**Computed net spin moments per atom of crystals that contain strontium**

For 13 crystals that contain strontium, the table gives the net spin moments per atom, as calculated with WC in FLEUR. Structural relaxation was done separately, with PBEsol. Mean atomic mass: taken from the formula, not from the calculations.

\begin{tabular}{lrrr}
\hline
crystal & structure & mean atomic mass (u) & net moment per atom (μB) \\
\hline
Sr2RuSnO6 & I4/m & 49.1 & 0.20 \\
Sr2NbRuO6 & C2/m & 46.5 & 0.09 \\
Sr2RuBiO6 & C2/m & 58.1 & 0.29 \\
SrFe2Bi2 & I4/mmm & 123.5 & 0.98 \\
Sr2RuPbO6 & I4/m & 58.0 & 0.23 \\
SrEu & Cmmm & 119.8 & 0.00 \\
SrEuTi2O6 & Fm-3m & 43.1 & 0.68 \\
Sr2MnFeO6 & P4/mmm & 38.2 & 0.65 \\
SrCaCo2O5 & Pmmm & 36.2 & 0.55 \\
Sr2HfRuO6 & I4/m & 55.1 & 0.20 \\
Sr2NiTeO6 & I4/m & 45.8 & 0.20 \\
SrEuAsI & R3m & 110.4 & 1.75 \\
Sr2ZrRuO6 & I4/m & 46.4 & 0.20 \\
\hline
\end{tabular}

No clear link between mean atomic mass and net spin moment per atom is visible here. The 10 crystals that contain oxygen have a mean net spin moment per atom of 0.33 μB, the others one of 0.91 μB.